Elastic constant C33, volume per atom and transverse speed of sound results for crystals of three elements

The table below lists the elastic constant C33, volume per atom and transverse speed of sound of 8 crystals of three elements, calculated with PET-MAD-S 1.6 in UPET 0.3.1.

| crystal | structure | C33 (GPa) | volume per atom (Å³) | transverse speed of sound (km/s) |
|---|---|---|---|---|
| Cd2AsCl | R3m | 39.61 | 29.3 | 1.6 |
| K2PdF4 | P4/mmm | 41.56 | 18.1 | 2.0 |
| In2SbP | R3m | 98.51 | 30.1 | 2.1 |
| AlIn6P7 | R3m | 126.63 | 24.9 | 2.7 |
| Al2PtRu | P4/mmm | 295.12 | 13.7 | 3.3 |
| Hf3Ge3N8 | R3 | 295.86 | 13.3 | 1.7 |
| MgReN2 | P6_3/mmc | 416.69 | 9.5 | 3.8 |
| Ti3CN2 | P-3m1 | 432.48 | 9.8 | 5.7 |

Ti3CN2 came out with the highest transverse speed of sound, 5.7 km/s. At the other end, Cd2AsCl gave 1.6 km/s. Crystals with a higher elastic constant C33 generally had a higher transverse speed of sound as well. Hf3Ge3N8 and In2SbP went against this trend. Hf3Ge3N8 had the higher elastic constant C33 of the two (295.86 GPa against 98.51 GPa), yet its transverse speed of sound was lower: 1.7 km/s against 2.1 km/s. The mean transverse speed of sound was 3.7 km/s among the 3 crystals that contain nitrogen and 2.3 km/s among the rest.